### Computed maximum shift of a host atom, outward shift of the neighbours and density of states near the Fermi level of vanadium vacancies

This table collects calculated values of maximum shift of a host atom, outward shift of the neighbours and density of states near the Fermi level for 7 vanadium vacancies. The calculations used PBEsol as implemented in VASP.

```
crystal  crystal structure                       defect  max. shift of a host atom (Å)  mean outward shift of neighbours (Å)  DOS within 0.4 eV of the Fermi level (states/eV per atom)
Nb2VN3                 R32  V vacancy, cell of 23 atoms                           0.14                                 0.137                                                      0.285
TaVN2                P-6m2  V vacancy, cell of 35 atoms                           0.17                                 0.117                                                      0.285
TaNbVC3               P3m1  V vacancy, cell of 23 atoms                           0.10                                 0.042                                                      0.332
VC               rock salt  V vacancy, cell of 31 atoms                           0.05                                -0.011                                                      0.495
V2AlC             P6_3/mmc  V vacancy, cell of 31 atoms                           0.05                                -0.020                                                      0.551
V3Ir                 Pm-3n  V vacancy, cell of 31 atoms                           0.11                                -0.022                                                      0.861
Ta2V                I4/mmm  V vacancy, cell of 26 atoms                           0.09                                -0.085                                                      1.355
```

Where the density of states near the Fermi level is higher, the outward shift of the neighbours is usually smaller.